I ran PBE+D3 calculations in Quantum ESPRESSO for 9 crystals of four elements, and the table gives the resulting density, volume per atom and band gap. For clarity, the mean atomic mass is derived from the formula and is not a calculated result.

| crystal | structure | density (g/cm³) | volume per atom (Å³) | mean atomic mass (u) | band gap (eV) |
|---|---|---|---|---|---|
| Ca2SiCO6 | R32 | 2.70 | 13.3 | 21.62 | 3.9 |
| MgZn2CdO4 | I4/mmm | 6.38 | 10.8 | 41.43 | 0.0 |
| MgZnCdS3 | P3m1 | 3.69 | 22.4 | 49.71 | 1.8 |
| AlGaInP3 | P3m1 | 3.79 | 22.2 | 50.74 | 1.1 |
| Al4Te2SeS | P3m1 | 3.59 | 27.4 | 59.27 | 1.0 |
| Cs2AgSbCl6 | Fm-3m | 3.75 | 31.3 | 70.81 | 1.3 |
| K2ZnHgAs2 | P-6m2 | 4.74 | 28.8 | 82.33 | 0.0 |
| RbInPbP2 | P-4m2 | 4.26 | 36.6 | 93.89 | 0.0 |
| AlGaInSb3 | P3m1 | 5.08 | 31.4 | 96.13 | 0.0 |

Crystals with a higher density tend to have a smaller band gap, although the trend is not strict. This does not hold for Cs2AgSbCl6 and Al4Te2SeS. Although the density of Cs2AgSbCl6 is higher (3.75 g/cm³ compared with 3.59 g/cm³), its band gap is larger (1.3 eV compared with 1.0 eV).